**Volume per atom, density and band gap of crystals of space group Cmm2 that contain oxygen**

The table below lists the volume per atom, density and band gap of 11 crystals of space group Cmm2 that contain oxygen, all calculated with PBEsol in the unnamed plane-wave code.

\begin{tabular}{lrrr}
\hline
crystal & volume per atom (Å³) & density (g/cm³) & band gap (eV) \\
\hline
SiGe2SnO8 & 9.67 & 6.011 & 1.742 \\
Ti2SiSnO8 & 10.13 & 5.063 & 1.644 \\
HfTi2VO8 & 10.70 & 5.862 & 0.000 \\
Zr2TiSiO8 & 10.81 & 4.944 & 2.192 \\
TiNb2VO8 & 10.95 & 5.216 & 0.000 \\
HfTi2MoO8 & 11.08 & 6.220 & 0.000 \\
HfTi2NbO8 & 11.24 & 6.096 & 0.000 \\
HfTi2TaO8 & 11.27 & 7.159 & 0.000 \\
HfNb2WO8 & 11.75 & 7.962 & 0.000 \\
W2S3O3 & 24.10 & 4.409 & 0.000 \\
W2Se3O3 & 26.32 & 5.146 & 0.000 \\
\hline
\end{tabular}

The largest volume per atom belongs to W2Se3O3 (26.32 Å³). The smallest volume per atom belongs to SiGe2SnO8 (9.67 Å³). Crystals with a larger volume per atom mostly have a smaller band gap. Zr2TiSiO8 and Ti2SiSnO8 go against this. Although Zr2TiSiO8 has the larger volume per atom of the two, 10.81 Å³ against 10.13 Å³, its band gap is larger, 2.192 eV against 1.644 eV.